Computed volume per atom, band gap and density for a set of crystals that contain tellurium

The table below lists the volume per atom, band gap and density of 8 crystals that contain tellurium, all calculated with r2SCAN in VASP.

| crystal | structure | volume per atom (Å³) | band gap (eV) | density (g/cm³) |
|---|---|---|---|---|
| PdPtTe4 | Pca2_1 | 24.6 | 0.00 | 9.149 |
| Pt3SnTe8 | P2/m | 27.9 | 0.00 | 8.549 |
| Sc2GeTe4 | I-4m2 | 29.2 | 0.47 | 5.465 |
| MgHg2Te3 | I-4m2 | 34.9 | 0.48 | 6.405 |
| Cd4Te2SeS | Cm | 31.0 | 0.90 | 5.460 |
| ZnTe | P6_222 | 26.0 | 0.97 | 6.170 |
| ZnAlSbTe | R3m | 29.1 | 1.61 | 4.880 |
| La2TeS2 | P-3m1 | 30.5 | 2.16 | 5.115 |

The band gap runs against the density here. In most pairs of crystals, the one with the higher density has the smaller band gap. Not every pair follows this pattern. Compare MgHg2Te3 and Sc2GeTe4: MgHg2Te3 has the higher density, 6.405 g/cm³ to 5.465 g/cm³, and still its band gap, 0.48 eV, is larger than the 0.47 eV of Sc2GeTe4. The density is highest for PdPtTe4 (9.149 g/cm³) and lowest for ZnAlSbTe (4.880 g/cm³).